Crystals that contain copper: calculated density and volume per atom

Calculations with PET-OMAD-S+D3(BJ) in UPET provided the density and volume per atom of 7 crystals that contain copper, which are listed in the table below.

\begin{tabular}{lrr}
\hline
crystal & density (g/cm³) & volume per atom (Å³) \\
\hline
AlCuO2 (R-3m) & 5.239 & 9.71 \\
GaCuO2 (P6\_3/mmc) & 6.420 & 10.69 \\
InCuO2 (R-3m) & 6.526 & 13.38 \\
ZnCu2GeSe4 (I-42m) & 5.836 & 20.66 \\
KY2CuS4 (Cmcm) & 4.038 & 21.01 \\
Cu2ZnSnSe4 (I-4) & 5.954 & 21.86 \\
AlCuTe2 (I-42d) & 5.514 & 26.03 \\
\hline
\end{tabular}

Knowing the density of a crystal in this table gives no clear indication of its volume per atom. Density in g/cm³ is obtained as 1.6605 times the mean atomic mass in u divided by the volume per atom in Å³. The mean density is 6.062 g/cm³ among the 3 crystals that contain oxygen and 5.335 g/cm³ among the others.